Calculated elastic constant C33, elastic constant C11 and minimum optical phonon frequency for crystals of space group P3m1

For 9 crystals of space group P3m1, I calculated the elastic constant C33, elastic constant C11 and minimum optical phonon frequency with PET-MAD-S 1.6 in UPET, and the results are in the table below.

| crystal | C33 (GPa) | C11 (GPa) | min. optical phonon at Γ (cm⁻¹) |
|---|---|---|---|
| CdHgTeS | 77.91 | 64 | 27.24 |
| Ga2InBi2P | 91.19 | 69 | 29.65 |
| K2Sn2CS | 62.05 | 80 | 33.33 |
| CaZnCdSb2 | 69.08 | 85 | 50.45 |
| Ti2AlCu | 206.48 | 100 | 91.09 |
| Al6SbAs3N2 | 181.76 | 107 | 44.77 |
| SiGe7 | 138.27 | 122 | 50.04 |
| AlGa2In3P6 | 158.94 | 126 | 38.65 |
| GaInN2 | 316.78 | 257 | 111.46 |

GaInN2 has the highest elastic constant C11 in the table, at 257 GPa, and CdHgTeS the lowest, at 64 GPa. Where the elastic constant C11 is higher, the elastic constant C33 tends to be higher too.

Against this, K2Sn2CS has a higher elastic constant C11 than CdHgTeS (80 GPa against 64 GPa), while its elastic constant C33 is lower: 62.05 GPa against 77.91 GPa. On average, the elastic constant C11 is 151 GPa for the 3 crystals that contain indium and 93 GPa for the others. One caveat: calculations like these can't show that every crystal here can be made, and some exist only on paper.